Change in volume per atom and maximum gap near the Fermi level of silicon-doped crystals

Each row gives the change in volume per atom and maximum gap near the Fermi level of one of 16 silicon-doped crystals, as calculated with PBEsol in VASP.

| crystal | crystal structure | defect | change in volume (%) | max. gap near the Fermi level (eV) |
|---|---|---|---|---|
| MgAlInO4 | R3m | Si-doped, cell of 28 atoms | 1.126 | 2.397 |
| BaLi2MgP2O8 | P-3 | Si-doped, cell of 42 atoms | 0.827 | 5.682 |
| Ga5As3P2 | R3m | Si-doped, cell of 30 atoms | 0.216 | 0.399 |
| GaAlN2 | P3m1 | Si-doped, +1.6% biaxial strain in the (0001) plane, cell of 32 atoms | 0.204 | 2.421 |
| AlInAsP | P3m1 | Si-doped, cell of 36 atoms | 0.140 | 0.231 |
| Al4SbAsP2 | Pmm2 | Si-doped, cell of 32 atoms | −0.079 | 0.293 |
| Al2Ga2As3P | Pm | Si-doped, cell of 32 atoms | −0.223 | 0.784 |
| Al2GaN3 | Cmc2_1 | Si-doped, cell of 24 atoms | −0.275 | 3.307 |
| Al2InN3 | P3m1 | Si-doped, cell of 36 atoms | −0.454 | 0.339 |
| Li3SbS3 | R-3 | Si-doped, cell of 28 atoms | −0.483 | 0.891 |
| YGa3N4 | P3m1 | Si-doped, cell of 32 atoms | −0.533 | 1.233 |
| AlB2N3 | I-4m2 | Si-doped, cell of 30 atoms | −0.684 | 3.008 |
| AlBN2 | P-4m2 | Si-doped, −1% biaxial strain in the (001) plane, cell of 32 atoms | −0.801 | 2.958 |
| GaBAs2 | R3m | Si-doped, cell of 28 atoms | −0.838 | 0.326 |
| InAlSb2 | I-42d | Si-doped, cell of 32 atoms | −1.583 | 0.574 |
| Sc2GaN3 | P-3m1 | Si-doped, cell of 24 atoms | −2.117 | 0.437 |

Here maximum gap near the Fermi level and change in volume per atom vary without a clear connection. Change in volume per atom ranges from −2.117 % for Si-doped Sc2GaN3 to 1.126 % for Si-doped MgAlInO4.